# Electron affinity, minimum direct gap and ionisation energy of films with (110) faces: calculated values

Calculations with r2SCAN in VASP were made for 17 films with (110) faces, and the electron affinity, minimum direct gap and ionisation energy obtained from them are listed below.

```
crystal       crystal structure                    film  electron affinity (eV)  minimum direct gap (eV)  ionisation energy (eV)
AlAs(110)           zinc blende                   8.0 Å                   4.143                     2.06                     5.7
SiGe(110)           zinc blende        15.9 Å, H-capped                   3.449                     1.10                     4.5
HgTe(110)           zinc blende                  13.8 Å                   4.489                     0.59                     5.1
Na2Se(110)         antifluorite                   4.8 Å                   1.908                     2.70                     4.6
SiN2(110)                  Pa-3                   7.9 Å                   4.867                     1.01                     5.7
PbS(110)              rock salt                  12.5 Å                   3.255                     1.46                     4.7
TiSnS4(110)                Imma                   5.0 Å                   5.080                     1.19                     6.3
ScN(110)            zinc blende                   8.6 Å                   1.936                     2.09                     3.7
SnC(110)            zinc blende         7.2 Å, H-capped                   2.300                     2.41                     4.7
AlSb(110)                     –  9 Å, Sb at the surface                   4.091                     1.58                     5.1
BN(110)             zinc blende                   7.6 Å                   3.762                     3.72                     6.8
TiRhAs(110)        half-Heusler                   8.2 Å                   3.976                     0.21                     4.2
HgSe(110)           zinc blende                   6.5 Å                   4.586                     0.91                     5.5
Ga2InP3(110)             Cmc2_1                  11.6 Å                   3.755                     2.03                     5.6
SnO2(110)                rutile                   6.8 Å                   6.407                     1.71                     8.1
ZrSnS4(110)                Imma                  10.3 Å                   5.050                     1.39                     6.4
ZnTe(110)           zinc blende                  17.5 Å                   3.340                     2.07                     5.4
```

Where the electron affinity was larger, the ionisation energy was mostly higher too. An exception was found in HgSe(110) and BN(110). Although the electron affinity was larger for HgSe(110) (4.586 eV) than for BN(110) (3.762 eV), the ionisation energy of HgSe(110) was lower: 5.5 eV against 6.8 eV.